**Point defects in crystals that contain antimony and their maximum shift of a host atom and outward shift of the neighbours**

Below are 10 point defects in crystals that contain antimony. Their maximum shift of a host atom and outward shift of the neighbours were calculated with PBEsol. The program was VASP.

```
crystal      crystal structure                                                                      defect  max. shift of a host atom (Å)  mean outward shift of neighbours (Å)
Al4Sb2AsP                  R3m                  Sb-on-Al antisite (next to 1 As and 3 P), cell of 32 atoms                            0.3                                 0.184
AlInSbAs                  P3m1                          Sb-on-As antisite (next to 4 In), cell of 36 atoms                            0.2                                 0.133
AlGaInSb3                 Imm2  Sb-on-In antisite, +2% biaxial strain in the (100) plane, cell of 30 atoms                            0.1                                 0.129
Sn2Sb2Te5                   Cm                                  Sb vacancy (site 1 of 2), cell of 35 atoms                            0.6                                 0.036
Al6Sb3As2P                P31m                  P-on-Al antisite (next to 1 As and 3 Sb), cell of 36 atoms                            0.1                                 0.030
BiSbTe2Se                   P1                           Bi-on-Se antisite (3-fold site), cell of 30 atoms                            0.2                                -0.030
Al3SbAs2                  P3m1                                  Al vacancy (site 3 of 6), cell of 47 atoms                            0.7                                -0.249
AlGa2Sb3                  P3m1                                 Sb vacancy (next to 4 Ga), cell of 23 atoms                            0.9                                -0.286
GaBSb2                     R3m                         Sb vacancy (next to 1 B and 3 Ga), cell of 27 atoms                            0.7                                -0.431
Al2Ga4InSb7                R3m                                  Sb vacancy (site 7 of 7), cell of 41 atoms                            0.9                                -0.495
```

Compare the maximum shift of a host atom with the outward shift of the neighbours. Where the maximum shift of a host atom is larger, the outward shift of the neighbours tends to be smaller. Compare the Sb-on-Al antisite in Al4Sb2AsP with the P-on-Al antisite in Al6Sb3As2P. The Sb-on-Al antisite in Al4Sb2AsP has a maximum shift of a host atom of 0.3 Å, the P-on-Al antisite in Al6Sb3As2P one of 0.1 Å. Still, the Sb-on-Al antisite in Al4Sb2AsP has a larger outward shift of the neighbours, with 0.184 Å against 0.030 Å. Compare the Sb vacancy in Sn2Sb2Te5 with the Bi-on-Se antisite in BiSbTe2Se. The maximum shift of a host atom is 0.6 Å for the Sb vacancy in Sn2Sb2Te5 and 0.2 Å for the Bi-on-Se antisite in BiSbTe2Se. The Sb vacancy in Sn2Sb2Te5 thus has the larger maximum shift of a host atom. Its outward shift of the neighbours is nevertheless larger, with 0.036 Å versus -0.030 Å. This is another exception.